**Formation energy and volume per atom for a set of crystals of space group R-3m**

The values of formation energy and volume per atom in this table are calculated, not measured. They come from PBE runs in ABINIT for 11 crystals of space group R-3m.

| crystal | formation energy (eV/atom) | volume per atom (Å³) |
|---|---|---|
| Ta2AlB6 | -0.45 | 9.035 |
| YInN2 | -0.72 | 13.858 |
| B6P | -0.30 | 8.785 |
| Rb4TeS | -1.00 | 46.363 |
| Cs2Sc2SO3 | -2.43 | 27.582 |
| YAgO2 | -2.09 | 14.657 |
| ScAlN2 | -1.50 | 9.978 |
| LiSbO2 | -1.20 | 12.980 |
| MgCN2 | -0.65 | 11.179 |
| ScGaN2 | -0.93 | 10.618 |
| NbV2B6 | -0.71 | 8.393 |

B6P has the highest formation energy in the table, at -0.30 eV/atom. Cs2Sc2SO3 has the lowest, at -2.43 eV/atom. A higher formation energy usually goes with a smaller volume per atom here. This is a tendency, not a strict rule. YInN2 has a higher formation energy than ScAlN2, at -0.72 eV/atom against -1.50 eV/atom. Yet its volume per atom is larger, at 13.858 Å³ against 9.978 Å³.